Below are calculated values of formation energy, effective electron mass and mean nearest-neighbour distance for 12 crystals that contain zirconium. The calculations used PBEsol in VASP 6.6.1.

| crystal | structure | formation energy (eV/atom) | electron mass (mₑ) | mean nearest-neighbour distance (Å) |
|---|---|---|---|---|
| RbKZrF6 | P-3m1 | −3.41 | 3.31 | 2.19 |
| ZrHfSi2O8 | Cm | −3.10 | 1.98 | 1.78 |
| ZrSiO4 | P2 | −3.05 | 1.92 | 1.72 |
| ZrTi2SnO8 | Pmm2 | −2.79 | 0.94 | 1.97 |
| BaCaZrHfO6 | Pm | −3.41 | 0.64 | 2.14 |
| ScZr2CuO6 | I-42m | −2.72 | 0.45 | 2.14 |
| KLaZrSnO6 | P-42_1m | −2.76 | 0.44 | 2.17 |
| Zr2SnPbO6 | R3m | −2.57 | 0.38 | 2.09 |
| Na4ZrSnSe6 | P1 | −0.98 | 0.32 | 2.71 |
| BaZrS3 | Pnma | −1.88 | 0.26 | 2.65 |
| Ba3ZrSn2O9 | P4/mmm | −2.71 | 0.25 | 2.24 |
| Ba4ZrHfPb2O12 | I4/mmm | −2.61 | 0.20 | 2.27 |

Of all entries, RbKZrF6 shows the largest effective electron mass (3.31 mₑ). The smallest effective electron mass belongs to Ba4ZrHfPb2O12 (0.20 mₑ). In this table, the formation energy tends to be lower where the effective electron mass is larger.

Compare Na4ZrSnSe6 with Ba4ZrHfPb2O12. The effective electron mass of Na4ZrSnSe6 is larger, at 0.32 mₑ versus 0.20 mₑ. Its formation energy, at −0.98 eV/atom versus −2.61 eV/atom, is higher all the same. The 4 crystals that contain barium have a mean effective electron mass of 0.34 mₑ. The others have a mean of 1.22 mₑ.